## Computed values for point defects in crystals that contain tellurium: maximum shift of a host atom, defect formation energy and outward shift of the neighbours

The following data cover 8 point defects in crystals that contain tellurium. Their maximum shift of a host atom, defect formation energy and outward shift of the neighbours were calculated with PBEsol, using the unnamed plane-wave code.

| crystal | crystal structure | defect | max. shift of a host atom (Å) | defect formation energy (eV) | mean outward shift of neighbours (Å) |
|---|---|---|---|---|---|
| Hg4TeS3 | P-43m | Te vacancy, cell of 31 atoms | 0.9 | 1.7 | −0.513 |
| ZnHg3Te2Se2 | Cm | Hg vacancy (next to 1 Se and 3 Te), cell of 31 atoms | 0.4 | 1.5 | −0.374 |
| Mg2Zn4Te5Se | P3m1 | Te vacancy (site 4 of 5), cell of 35 atoms | 1.0 | 3.1 | −0.126 |
| Sb4Te3Se3 | C2/m | Se-on-Te antisite (6-fold site), cell of 30 atoms | 0.1 | −0.3 | −0.091 |
| Bi5SbTe9 | – | Te vacancy (site 5 of 9), sheet, cell of 29 atoms | 0.3 | 1.3 | −0.085 |
| YSiTe3 | – | Si-on-Te antisite, sheet, cell of 40 atoms | 0.1 | 3.2 | −0.018 |
| CdHg3Te4 | Pmm2 | Cd-on-Hg antisite (site 1 of 4), cell of 32 atoms | 0.0 | −0.5 | −0.006 |
| TiTeS | – | Te-on-Ti antisite, sheet, cell of 36 atoms | 0.3 | 3.6 | 0.167 |

Where the outward shift of the neighbours is larger, the maximum shift of a host atom is generally smaller. Compare the Te-on-Ti antisite in TiTeS with the Se-on-Te antisite in Sb4Te3Se3: the outward shift of the neighbours is 0.167 Å for the Te-on-Ti antisite in TiTeS and −0.091 Å for the Se-on-Te antisite in Sb4Te3Se3, so larger for the Te-on-Ti antisite in TiTeS, whereas the maximum shift of a host atom of the Te-on-Ti antisite in TiTeS, 0.3 Å, is larger than that of the Se-on-Te antisite in Sb4Te3Se3, 0.1 Å. The values of maximum shift of a host atom span the interval between the Cd-on-Hg antisite in CdHg3Te4, with 0.0 Å, and the Te vacancy in Mg2Zn4Te5Se, with 1.0 Å.